Maximum gap near the Fermi level, substitution energy and distance to the site's neighbours of carbon-doped crystals

The table lists maximum gap near the Fermi level, substitution energy and distance to the site's neighbours for 7 carbon-doped crystals, calculated with PBE in the unnamed plane-wave code.

| crystal | crystal structure | defect | max. gap near the Fermi level (eV) | substitution energy (eV) | mean distance to neighbours (Å) |
|---|---|---|---|---|---|
| ScAlGa4N6 | Cm | C-doped, cell of 36 atoms | 1.335 | 4.09 | 2.0525 |
| Sc4AlInN6 | C2 | C-doped, cell of 48 atoms | 0.877 | 3.62 | 2.2479 |
| YSc2InN4 | I-4m2 | C-doped, cell of 32 atoms | 0.359 | 3.50 | 2.3483 |
| Si3N4 | P31c | C-doped, cell of 28 atoms | 3.321 | 3.49 | 1.8157 |
| Si2N2O | Cmc2_1 | C-doped, cell of 40 atoms | 3.470 | 3.46 | 1.8175 |
| Ga5InN6 | P3m1 | C-doped, cell of 36 atoms | 0.873 | 3.10 | 1.9859 |
| Ge3N4 | Fd-3m | C-doped, cell of 28 atoms | 1.200 | 2.86 | 2.0055 |

The largest maximum gap near the Fermi level belongs to C-doped Si2N2O (3.470 eV), the smallest maximum gap near the Fermi level to C-doped YSc2InN4 (0.359 eV). A larger distance to the site's neighbours generally goes with a smaller maximum gap near the Fermi level here, though not in every case. Compare C-doped ScAlGa4N6 and C-doped Ga5InN6. C-doped ScAlGa4N6 has a larger distance to the site's neighbours (2.0525 Å vs 1.9859 Å), but its maximum gap near the Fermi level is larger: 1.335 eV vs 0.873 eV. Crystals that contain indium (3 of them) average 0.703 eV in maximum gap near the Fermi level. The others average 2.332 eV. Each defect is neutral, and its energy is for atoms exchanged with the pure elements.